Crystals that contain aluminium: minimum direct gaps

For 10 crystals that contain aluminium, the minimum direct gaps were calculated with GLLB-SC using GPAW. The results are given below. Structural relaxation preceded these calculations and was carried out with LDA. The column of mean atomic mass follows from composition alone.

| crystal | structure | minimum direct gap (eV) | mean atomic mass (u) |
|---|---|---|---|
| Al2O3 | C2/m | 8.484 | 20.39 |
| Sc2AlGaO6 | P-6m2 | 6.115 | 28.26 |
| AlGa2P3 | P3m1 | 3.155 | 43.23 |
| Al2InP3 | I-4m2 | 2.917 | 43.62 |
| Sc3AlIn2N6 | C2/m | 2.651 | 39.63 |
| GaAlP2 | P-4m2 | 2.591 | 39.66 |
| Al2InAs3 | I-4m2 | 2.188 | 65.59 |
| Al5InSb6 | P31m | 1.698 | 81.69 |
| AlIn2As2P | Cm | 1.672 | 72.91 |
| AlGa3Sb4 | Amm2 | 0.711 | 90.40 |

At 8.484 eV, the minimum direct gap of Al2O3 is the largest in the set. That of AlGa3Sb4, 0.711 eV, is the smallest. Across the table, the minimum direct gap generally falls as the mean atomic mass rises. The tendency does not hold for AlGa2P3 and Sc3AlIn2N6. Although AlGa2P3 has the higher mean atomic mass, 43.23 u compared with 39.63 u, its minimum direct gap of 3.155 eV is larger than the 2.651 eV of Sc3AlIn2N6.